# Crystals of two elements: minimum direct gaps

For 13 crystals of two elements, I give the minimum direct gaps below. These are calculated values, obtained with LDA as implemented in SIESTA. All calculations start from structures relaxed with rVV10. I took the mean atomic mass from the formula, not from the calculations.

```
crystal    structure  minimum direct gap (eV)  mean atomic mass (u)
GeTe       rock salt                     0.48                100.11
ScCl3            R-3                     3.57                 37.83
FeCl3            R-3                     0.50                 40.55
ZrS2            R-3m                     1.28                 51.78
GeTe        wurtzite                     1.24                100.11
MoS2        P6_3/mmc                     1.55                 53.36
SnS2            R-3m                     1.12                 60.94
SnS2       CdI2 type                     1.10                 60.94
GeTe            Pnma                     0.69                100.11
SiC      zinc blende                     4.50                 20.05
BN          P6_3/mmc                     3.41                 12.41
SnSe            Pnma                     0.84                 98.84
CrCl3            R-3                     1.56                 39.59
```

SiC has the largest minimum direct gap here (4.50 eV), while GeTe (rock salt) has the smallest (0.48 eV). The minimum direct gap and the mean atomic mass tend to move in opposite directions in this table. Compare GeTe (wurtzite) with FeCl3: GeTe (wurtzite) has the larger minimum direct gap (1.24 eV versus 0.50 eV), but a mean atomic mass (100.11 u) that is higher than that of FeCl3 (40.55 u). Averaged over the 3 crystals that contain tellurium, the minimum direct gap is 0.80 eV, against 1.94 eV for the rest.